I calculated the Fermi velocities of 6 crystals of space group P3m1 with WC in FLEUR MaX-R8.1 and list the results in the table below. All structures were relaxed with rev-vdW-DF2 prior to the calculations reported here. The mean atomic mass in the table is not a result of the calculations but follows directly from each formula.

```
crystal  mean atomic mass (u)  mean Fermi velocity (×10⁵ m/s)
PtTeSe                  133.9                           5.087
HfTeSe                  128.4                           3.973
PdTeSe                  104.3                           5.810
MoTeSe                  100.8                           2.889
TiTeSe                   84.8                           3.576
TiSeS                    53.0                           3.550
```

Crystals with a higher Fermi velocity tend to have a higher mean atomic mass as well. An exception: PdTeSe has a higher Fermi velocity than PtTeSe (5.810 ×10⁵ m/s against 5.087 ×10⁵ m/s), yet its mean atomic mass of 104.3 u is lower than the 133.9 u of PtTeSe. At the upper end of the Fermi velocity values lies PdTeSe with 5.810 ×10⁵ m/s. At the lower end lies MoTeSe with 2.889 ×10⁵ m/s.